A comparison of minimum direct gaps in crystals that contain zinc

The table below lists the minimum direct gaps of 9 crystals that contain zinc, calculated with PBEsol+D3(BJ) in GPAW. The calculations were performed on structures that had been relaxed with HSE06 beforehand. The mean atomic mass is determined by the formula of each crystal and is therefore independent of the calculations.

| crystal | mean atomic mass (u) | minimum direct gap (eV) |
|---|---|---|
| MgZnTe2 (I-42d) | 86.22 | 1.633 |
| ZnAl2Se4 (I-42m) | 62.18 | 1.982 |
| Cu2ZnSnS4 (I-4) | 54.93 | 0.205 |
| Zn3P2 (P4_2/nmc) | 51.62 | 0.235 |
| ZnS (P6_3mc) | 48.72 | 1.941 |
| ZnS (wurtzite) | 48.72 | 1.980 |
| ZnAgAsO4 (I-4) | 44.60 | 1.520 |
| ZnO (wurtzite) | 40.69 | 0.672 |
| ZnAgPO4 (I-4) | 38.32 | 2.398 |

The data do not indicate a systematic dependence of the mean atomic mass on the minimum direct gap.